Values of lattice parameter a, density and band gap in crystals of space group P4_32_12

Here we report calculated lattice parameter a, density and band gap for 6 crystals of space group P4_32_12. All values come from r2SCAN calculations run in the unnamed code.

| crystal | a (Å) | density (g/cm³) | band gap (eV) |
|---|---|---|---|
| Ge | 5.95 | 5.8 | 0.7 |
| Si | 5.67 | 2.5 | 1.4 |
| GeO2 | 4.98 | 3.9 | 4.2 |
| SiO2 | 4.98 | 2.3 | 6.3 |
| Ag2S | 4.50 | 6.8 | 0.2 |
| Cu2S | 4.06 | 6.1 | 0.9 |

The band gap is largest for SiO2 (6.3 eV) and smallest for Ag2S (0.2 eV). Broadly, where the density is higher, the band gap is smaller. The trend does not hold for GeO2 and Si. Although the density of GeO2 is higher (3.9 g/cm³ versus 2.5 g/cm³), its band gap (4.2 eV) is larger than that of Si (1.4 eV).